Minimum optical phonon frequency, elastic constant C13, lattice parameter a and elastic constant C44 of crystals of space group I-4 that contain nitrogen

What follows is a table of 8 crystals of space group I-4 that contain nitrogen with their minimum optical phonon frequency, elastic constant C13, lattice parameter a and elastic constant C44. None of the values is measured. All were calculated at the MACE-MPA-0+D3(BJ) level using MACE.

| crystal | min. optical phonon at Γ (cm⁻¹) | C13 (GPa) | a (Å) | C44 (GPa) |
|---|---|---|---|---|
| SiGe5N8 | 149.89 | 155.7 | 6.82 | 134 |
| Al4As2PN | 112.55 | 93.4 | 5.31 | 56 |
| Ba2SiGeN4 | 95.38 | 90.8 | 5.69 | 51 |
| Ca2SiGeN4 | 145.68 | 99.9 | 5.35 | 92 |
| In4As2PN | 57.78 | 63.5 | 5.78 | 36 |
| Mg2SiGeN4 | 255.20 | 142.6 | 4.63 | 164 |
| Sr2SiGeN4 | 129.48 | 96.5 | 5.56 | 84 |
| Cd2SiGeN4 | 105.04 | 135.6 | 4.87 | 99 |

There is a tendency here: where the elastic constant C44 is higher, the minimum optical phonon frequency is mostly higher as well. One exception is Cd2SiGeN4 compared with Sr2SiGeN4. Although the elastic constant C44 of Cd2SiGeN4 is higher, at 99 GPa against 84 GPa, its minimum optical phonon frequency of 105.04 cm⁻¹ is lower than the 129.48 cm⁻¹ of Sr2SiGeN4.